The values in the table are computed ones: the defect formation energy, maximum shift of a host atom and outward shift of the neighbours of 8 aluminium vacancies, from MACE-MPA-0 runs in MACE.

| crystal | crystal structure | defect | defect formation energy (eV) | max. shift of a host atom (Å) | mean outward shift of neighbours (Å) |
|---|---|---|---|---|---|
| AlInO3 | P6_3/mmc | Al vacancy, cell of 29 atoms | 11.169 | 0.322 | 0.254 |
| LaAl2BiO6 | I-42m | Al vacancy, cell of 39 atoms | 8.908 | 0.598 | 0.112 |
| Al7GaN8 | Pmm2 | Al vacancy (site 4 of 5), cell of 31 atoms | 8.260 | 0.825 | 0.467 |
| ScAl2N3 | Immm | Al vacancy, cell of 29 atoms | 5.299 | 0.222 | 0.172 |
| LiAlS2 | P3m1 | Al vacancy, cell of 35 atoms | 2.769 | 1.595 | 0.153 |
| Al4NiPt3 | R3 | Al vacancy (next to 6 Al, 2 Ni and 5 Pt), −0.5% biaxial strain in the (0001) plane, cell of 31 atoms | 2.279 | 0.087 | -0.030 |
| TiTa4Al18W | Cmmm | Al vacancy (next to 8 Al and 4 Ta), cell of 47 atoms | 2.140 | 0.128 | -0.046 |
| Al4Sb2AsP | R3m | Al vacancy (next to 1 P and 3 Sb), cell of 31 atoms | 1.710 | 0.355 | -0.275 |

The outward shift of the neighbours spans the range from -0.275 Å for the Al vacancy in Al4Sb2AsP to 0.467 Å for the Al vacancy in Al7GaN8. Crystals with a higher defect formation energy tend to have a larger outward shift of the neighbours as well, though this is not a strict rule. Compare the Al vacancy in LaAl2BiO6 with the Al vacancy in ScAl2N3. Although the Al vacancy in LaAl2BiO6 has a higher defect formation energy (8.908 eV versus 5.299 eV), its outward shift of the neighbours is smaller (0.112 Å versus 0.172 Å).

Each defect is neutral, and its energy is counted for atoms exchanged with the pure elements.